For 7 crystals of space group Cmcm, the density, mean nearest-neighbour distance and effective hole mass given here were calculated with optB88-vdW, using SIESTA. Unlike the other columns, the mean atomic mass is obtained from the formula alone and not from the calculations.

| crystal | density (g/cm³) | mean nearest-neighbour distance (Å) | hole mass (mₑ) | mean atomic mass (u) |
|---|---|---|---|---|
| NaLiCrO4 | 2.73 | 1.81 | 2.941 | 20.85 |
| SnS | 4.89 | 2.65 | 0.143 | 75.38 |
| SrZnSO | 4.64 | 2.26 | 0.616 | 50.26 |
| MgHgHF3 | 5.98 | 1.85 | 1.868 | 47.15 |
| K2CuAs | 3.28 | 2.87 | 2.037 | 54.17 |
| MgCdHF3 | 4.27 | 1.91 | 2.215 | 32.45 |
| CaSO4 | 2.94 | 1.65 | 3.106 | 22.69 |

The largest effective hole mass in the table belongs to CaSO4 (3.106 mₑ), the smallest to SnS (0.143 mₑ). A tendency can be seen for the mean atomic mass to be lower in those crystals whose effective hole mass is larger. One departure from this pattern concerns K2CuAs and SrZnSO. The effective hole mass of K2CuAs is larger (2.037 mₑ against 0.616 mₑ), while its mean atomic mass is higher (54.17 u against 50.26 u). Averaged over the 3 crystals that contain sulfur, the effective hole mass is 1.288 mₑ. For the others it is 2.265 mₑ.